Longitudinal speed of sound and shear modulus of crystals of space group Cm from calculation

The table below lists the longitudinal speed of sound and shear modulus of 8 crystals of space group Cm, calculated at the GFN1-xTB level with tblite.

```json
[
  {"crystal": "Al5GaAs3P3", "longitudinal speed of sound (km/s)": 5.797, "shear modulus (GPa)": 33},
  {"crystal": "Al4AsP3", "longitudinal speed of sound (km/s)": 6.593, "shear modulus (GPa)": 36},
  {"crystal": "Al5Ga2As6P", "longitudinal speed of sound (km/s)": 5.094, "shear modulus (GPa)": 30},
  {"crystal": "Al4In4P7N", "longitudinal speed of sound (km/s)": 5.402, "shear modulus (GPa)": 29},
  {"crystal": "Al4Ga2AsP5", "longitudinal speed of sound (km/s)": 6.161, "shear modulus (GPa)": 37},
  {"crystal": "Si3Ge2SnC2", "longitudinal speed of sound (km/s)": 6.397, "shear modulus (GPa)": 56},
  {"crystal": "Al3Ga3As5P", "longitudinal speed of sound (km/s)": 4.928, "shear modulus (GPa)": 30},
  {"crystal": "Si7GeSn4", "longitudinal speed of sound (km/s)": 5.185, "shear modulus (GPa)": 28}
]
```

Among the crystals in the table, Al4AsP3 has the highest longitudinal speed of sound (6.593 km/s), whereas Al3Ga3As5P has the lowest (4.928 km/s). The shear modulus and the longitudinal speed of sound tend to increase together, so that crystals whose shear modulus is higher mostly show a higher longitudinal speed of sound. For Al3Ga3As5P and Si7GeSn4 the tendency does not hold. With 30 GPa, the shear modulus of Al3Ga3As5P is higher than the 28 GPa of Si7GeSn4, yet its longitudinal speed of sound, 4.928 km/s, is lower than 5.185 km/s.